### Elastic constant C33, elastic constant C11 and formation energy of crystals of space group R-3m

I ran 9 crystals of space group R-3m through UPET at the PET-MAD-S 1.6 level. The table gives their elastic constant C33, elastic constant C11 and formation energy.

| crystal | C33 (GPa) | C11 (GPa) | formation energy (eV/atom) |
|---|---|---|---|
| Li4AgBr5 | 56.82 | 53 | -1.58 |
| NaInH4 | 57.61 | 46 | 0.20 |
| Li4AgF5 | 163.32 | 132 | -2.77 |
| Ag4AsH | 174.03 | 94 | 0.27 |
| Zn4GaAgOs2 | 273.47 | 236 | 0.28 |
| Ti2GaC | 303.15 | 279 | -0.87 |
| HfZnN2 | 340.37 | 447 | -1.14 |
| Zr3Hf2N5 | 341.11 | 380 | -1.95 |
| ScTaC2 | 436.83 | 439 | -0.84 |

The highest elastic constant C11 in the table belongs to HfZnN2 (447 GPa). The lowest belongs to NaInH4 (46 GPa). Crystals with a higher elastic constant C11 mostly have a higher elastic constant C33 as well. It's a tendency, not a rule.

Compare Li4AgBr5 with NaInH4. Li4AgBr5 has a higher elastic constant C11 (53 GPa against 46 GPa). Its elastic constant C33, though, is lower: 56.82 GPa against 57.61 GPa. I split the table. The 4 crystals that contain silver average 129 GPa in elastic constant C11. The remaining ones average 318 GPa.